The table below lists density, formation energy and mean nearest-neighbour distance for 9 crystals of space group P4mm that contain arsenic, calculated with MACE-MPA-0 in MACE 0.3.16.

| crystal | density (g/cm³) | formation energy (eV/atom) | mean nearest-neighbour distance (Å) |
|---|---|---|---|
| Mg2In3As3 | 5.6 | 0.004 | 2.9080 |
| Mg2Pb3As3 | 7.4 | 0.006 | 2.9898 |
| Th2AsIO2 | 9.2 | -2.589 | 2.6284 |
| BaNi2AsP | 6.2 | -0.653 | 2.5124 |
| Cu4SbAs | 8.0 | 0.033 | 2.5814 |
| K2Ca2BiAs | 3.4 | -0.770 | 3.1932 |
| Cu4SnAs | 8.1 | 0.027 | 2.5769 |
| Mn2Cd2AsP | 7.2 | -0.102 | 2.5118 |
| NaTi2AsC | 3.4 | -0.394 | 2.2835 |

Of all entries, K2Ca2BiAs shows the largest mean nearest-neighbour distance and NaTi2AsC the smallest: 3.1932 Å against 2.2835 Å. No clear link between mean nearest-neighbour distance and formation energy appears in these data.